# The outward shift of the neighbours and maximum shift of a host atom of point defects in crystals that contain rubidium

We calculated the outward shift of the neighbours and maximum shift of a host atom of 6 point defects in crystals that contain rubidium with PBE in GPAW 26.7.0. The table reports the results.

| crystal | crystal structure | defect | mean outward shift of neighbours (Å) | max. shift of a host atom (Å) |
|---|---|---|---|---|
| Cs3RbCl4 | Cmmm | Cs-on-Rb antisite, cell of 32 atoms | 0.05 | 0.05 |
| Rb3Bi | P6_3/mmc | Bi vacancy, cell of 23 atoms | 0.14 | 0.43 |
| Rb2CaSnCl6 | R3 | Rb vacancy (site 1 of 2), cell of 29 atoms | 0.12 | 0.27 |
| RbYS2 | R-3m | Rb vacancy, cell of 27 atoms | 0.03 | 0.12 |
| CsRbI2 | R-3m | I vacancy, cell of 27 atoms | 0.02 | 0.03 |
| RbCdF3 | cubic perovskite | F vacancy, cell of 39 atoms | −0.05 | 0.10 |

The maximum shift of a host atom broadly follows the outward shift of the neighbours. The Cs-on-Rb antisite in Cs3RbCl4 and the Rb vacancy in RbYS2 form an exception. The outward shift of the neighbours of the Cs-on-Rb antisite in Cs3RbCl4 (0.05 Å) is larger than that of the Rb vacancy in RbYS2 (0.03 Å). Even so, the maximum shift of a host atom of the Cs-on-Rb antisite in Cs3RbCl4 (0.05 Å) is smaller than that of the Rb vacancy in RbYS2 (0.12 Å). The outward shift of the neighbours is largest for the Bi vacancy in Rb3Bi (0.14 Å). It is smallest for the F vacancy in RbCdF3 (−0.05 Å).